# Band gap, formation energy and mean nearest-neighbour distance across a set of crystals of four elements

We calculated the band gap, formation energy and mean nearest-neighbour distance of 19 crystals of four elements with r2SCAN, running the calculations in the unnamed plane-wave code. The table gathers the results.

| crystal | structure | band gap (eV) | formation energy (eV/atom) | mean nearest-neighbour distance (Å) |
|---|---|---|---|---|
| NiCuPdSn | Pmmm | 0.0 | -0.193 | 2.666 |
| W2MoSi4Ge2 | Fmm2 | 0.0 | -0.201 | 2.599 |
| Ga2InAsP2 | Cc | 1.3 | -0.442 | 2.413 |
| LaNi2SiPb | I4mm | 0.0 | -0.512 | 2.519 |
| ScAlIn4As6 | P3m1 | 0.9 | -0.526 | 2.593 |
| LaNi2SiBi | I4mm | 0.0 | -0.580 | 2.525 |
| Sc2Ta2GaAs | F222 | 0.0 | -0.602 | 2.716 |
| Zr2Ti2SiGe | Amm2 | 0.0 | -0.695 | 2.651 |
| Nb4Si2CN | P-3m1 | 0.0 | -0.703 | 2.315 |
| Ta5NbCN2 | P1 | 0.0 | -0.938 | 2.161 |
| Mg5TeSe3S | Imm2 | 2.4 | -1.405 | 2.571 |
| K2Na2I2O | I4/mmm | 2.0 | -1.491 | 2.597 |
| GaInGeO4 | R3m | 1.6 | -1.535 | 2.002 |
| Ba2CuAgO3 | Cm | 1.9 | -1.740 | 2.056 |
| SrBiIO2 | Cmcm | 3.3 | -2.068 | 2.541 |
| Li4ZrCO6 | C2 | 5.0 | -2.347 | 1.688 |
| Sc2AlInO6 | R3 | 4.5 | -3.150 | 1.979 |
| BaSc2ZrO6 | P4/mmm | 1.6 | -3.177 | 2.141 |
| NaLaHf2O6 | Cmmm | 3.5 | -3.483 | 2.169 |

Scanning the mean nearest-neighbour distance column, you will find the largest value for Sc2Ta2GaAs, at 2.716 Å, and the smallest for Li4ZrCO6, at 1.688 Å. There is a tendency here, though not a strict law. A higher formation energy generally goes with a larger mean nearest-neighbour distance. Ga2InAsP2 and K2Na2I2O run against this tendency. Ga2InAsP2 has the higher formation energy of the two (-0.442 eV/atom and -1.491 eV/atom), while its mean nearest-neighbour distance is smaller (2.413 Å and 2.597 Å).